Sheets that contain antimony, electron affinity, energy above the bulk and ionisation energy from calculation

The table lists the electron affinity, energy above the bulk and ionisation energy of 13 sheets that contain antimony, calculated with PBE+D3(BJ) in VASP 6.6.1.

\begin{tabular}{lrrrr}
\hline
crystal & form & electron affinity (eV) & energy above the bulk (J/m²) & ionisation energy (eV) \\
\hline
Bi2Sb4Te7Se2 & 2 layers & 4.44 & 0.44 & 4.818 \\
Sc2Sb2Te3S3 & single layer & 4.21 & 0.38 & 5.087 \\
SbBrO & single layer & 4.94 & 0.31 & 6.712 \\
Sb4Te5Se & 2 layers & 4.34 & 0.45 & 4.713 \\
BiSb3Te3Se3 & single layer & 4.69 & 0.43 & 5.035 \\
MgSbSe3 & 3 layers & 4.95 & 0.37 & 5.882 \\
In2Sb2Te3Se3 & single layer & 4.91 & 0.42 & 5.430 \\
SbPO4 & single layer & 2.32 & 0.55 & 6.681 \\
BiSb7Te12 & single layer & 4.17 & 0.47 & 4.957 \\
SrSbSe3 & single layer & 4.63 & 0.26 & 6.003 \\
Sb2SeSI2 & 2 layers & 4.58 & 0.56 & 6.022 \\
Bi2SbAsTe5Se & single layer & 4.46 & 0.46 & 5.005 \\
Sb2S2IBr & single layer & 3.84 & 0.48 & 5.638 \\
\hline
\end{tabular}

The data show a general trend of electron affinity falling with increasing energy above the bulk. Sb2SeSI2 deviates from this trend: its energy above the bulk (0.56 J/m²) exceeds that of Sc2Sb2Te3S3 (0.38 J/m²), yet its electron affinity (4.58 eV) is larger than that of Sc2Sb2Te3S3 (4.21 eV). The highest energy above the bulk is found for Sb2SeSI2, the lowest energy above the bulk for SrSbSe3.